This table covers 14 crystals of space group C2/m that contain ruthenium. Their lattice parameter c and Young's modulus come from SevenNet-l3i5 calculations run in SevenNet 0.13.0.

| crystal | c (Å) | Young's modulus (GPa) |
|---|---|---|
| MnRu5Sn6 | 5.5686 | 98 |
| Rh2Ru3 | 6.3874 | 200 |
| Sr2RuSnO6 | 5.7860 | 129 |
| Ca2HfRuO6 | 5.6182 | 165 |
| FeRu | 4.3903 | 265 |
| Ni2Cu2Ru | 5.7023 | 153 |
| Sr2TaRuO6 | 5.7288 | 123 |
| HfRuPb2O6 | 5.7747 | 122 |
| Sr2HfRuO6 | 5.7584 | 148 |
| Sc2CoRuO6 | 5.0484 | 85 |
| HfRuSn2O6 | 5.7962 | 133 |
| Sr2RuBiO6 | 5.9808 | 83 |
| AgIrRu2 | 4.7626 | 129 |
| Al4Co2NiCuRu4 | 6.5776 | 173 |

FeRu has the highest Young's modulus, 265 GPa, while Sr2RuBiO6 has the lowest, 83 GPa. The Young's modulus and the lattice parameter c vary here without an evident connection. Of the crystals listed, 8 contain oxygen. Their mean Young's modulus is 124 GPa, while that of the others is 170 GPa.